# Calculated mean nearest-neighbour distance and density of crystals of space group Pmmn that contain oxygen

This page collects calculated mean nearest-neighbour distance and density for 10 crystals of space group Pmmn that contain oxygen. The calculations used PET-MAD-S 1.6 as implemented in UPET 0.3.1. Only the mean atomic mass is not a calculated value. It is derived from the formula.

```
crystal  mean atomic mass (u)  mean nearest-neighbour distance (Å)  density (g/cm³)
ZrHfO4                     56                                 2.06            8.240
HfTiO4                     48                                 1.97            7.628
Ta2O5                      63                                 1.91            7.594
ZrSnO4                     46                                 2.04            6.653
CdCo2O4                    42                                 1.94            6.609
MgCu2O3                    33                                 1.93            5.559
MgCo2O4                    29                                 1.91            5.174
CaCo2O4                    32                                 1.95            4.948
Nb2O5                      38                                 1.85            4.498
V2O5                       26                                 1.69            3.341
```

- The mean nearest-neighbour distance and the density tend to rise together: where the mean nearest-neighbour distance is larger, the density is usually higher.
- The tendency does not hold for CaCo2O4 and Ta2O5. With a mean nearest-neighbour distance of 1.95 Å against 1.91 Å, CaCo2O4 still has a density of 4.948 g/cm³, which is lower than the 7.594 g/cm³ of Ta2O5.
- The largest mean nearest-neighbour distance in the table belongs to ZrHfO4 (2.06 Å), the smallest to V2O5 (1.69 Å).